The data set covers 9 point defects in crystals that contain indium. For each of them the outward shift of the neighbours and maximum gap near the Fermi level were calculated in the unnamed plane-wave code with PBEsol, and the results are listed in the table.

```
crystal    crystal structure                                                defect  mean outward shift of neighbours (Å)  max. gap near the Fermi level (eV)
AlInP2                  P3m1                          In vacancy, cell of 35 atoms                                  −0.3                                1.21
MgIn2O4               spinel                          Mg vacancy, cell of 27 atoms                                   0.2                                1.90
Y3Sc4InN8               Pmmm                    Y-on-Sc antisite, cell of 32 atoms                                   0.1                                0.23
GaIn2As2P                 Cm  As vacancy (next to 1 Ga and 3 In), cell of 35 atoms                                  −0.2                                0.25
Al2GaInN4               Pmm2                          Ga vacancy, cell of 31 atoms                                   0.2                                1.00
InS                        –                    S vacancy, sheet, cell of 35 atoms                                  −0.2                                1.07
Al5In3N8                  Pm             N vacancy (site 3 of 8), cell of 31 atoms                                   0.1                                1.51
In2CdTe4                 I-4                   In-on-Cd antisite, cell of 35 atoms                                   0.0                                0.69
Ga5InP6                   Cm      In-on-P antisite (site 1 of 4), cell of 36 atoms                                   0.2                                0.26
```

Of all entries, the Mg vacancy in MgIn2O4 has the largest maximum gap near the Fermi level, at 1.90 eV, while the Y-on-Sc antisite in Y3Sc4InN8 has the smallest maximum gap near the Fermi level, at 0.23 eV. In this table, the outward shift of the neighbours and the maximum gap near the Fermi level show no clear relation to each other. Taken together, the 3 crystals in the table that contain gallium reach a mean maximum gap near the Fermi level of 0.50 eV, while the others average 1.10 eV.